Calculated work function and mean nearest-neighbour distance of sheets that contain tungsten

The table below lists the work function and mean nearest-neighbour distance of 8 sheets that contain tungsten, as calculated with WC in GPAW.

| crystal | work function (eV) | mean nearest-neighbour distance (Å) |
|---|---|---|
| WMoTe4 | 4.464 | 2.7247 |
| TiWTe2Se2 | 4.960 | 2.5798 |
| TiWTe4 | 5.009 | 2.7268 |
| WSnSe4 | 5.225 | 2.5688 |
| TaWSe4 | 5.355 | 2.5453 |
| VWSe4 | 5.379 | 2.4914 |
| NbWSe4 | 5.398 | 2.5407 |
| TiWSe4 | 5.499 | 2.5292 |

At the upper end of the work function values stands TiWSe4, with 5.499 eV. At the lower end stands WMoTe4, with 4.464 eV. Crystals with a larger mean nearest-neighbour distance tend, on the whole, to have a smaller work function. One departure from this pattern concerns TiWTe4 and WMoTe4. The mean nearest-neighbour distance of TiWTe4 is larger (2.7268 Å against 2.7247 Å), while its work function is larger (5.009 eV against 4.464 eV). Averaged over the 3 crystals that contain tellurium, the work function is 4.811 eV. For the others it is 5.371 eV.